## Crystals of space group P6_222: elastic constant C33, formation energy and elastic constant C13

This table records the elastic constant C33, formation energy and elastic constant C13 obtained for 9 crystals of space group P6_222. All values were calculated with PBEsol in VASP 6.6.1.

| crystal | C33 (GPa) | formation energy (eV/atom) | C13 (GPa) |
|---|---|---|---|
| TaSi2 | 488 | −0.5796 | 92.67 |
| NbSi2 | 470 | −0.6654 | 82.54 |
| VSi2 | 467 | −0.5944 | 79.22 |
| MoSi2 | 442 | −0.5759 | 130.84 |
| CrSi2 | 440 | −0.4698 | 111.78 |
| TiSi2 | 418 | −0.6549 | 43.49 |
| WSn2 | 273 | 0.4149 | 101.00 |
| WPb2 | 209 | 1.0263 | 89.92 |
| TiO2 | 107 | −3.0384 | 70.92 |

Crystals with a higher formation energy mostly had a higher elastic constant C13 as well. One exception was WPb2: its formation energy was higher than that of MoSi2 (1.0263 eV/atom against −0.5759 eV/atom), yet its elastic constant C13 was lower (89.92 GPa against 130.84 GPa). At 1.0263 eV/atom, WPb2 showed the highest formation energy of the table. TiO2 showed the lowest formation energy, at −3.0384 eV/atom.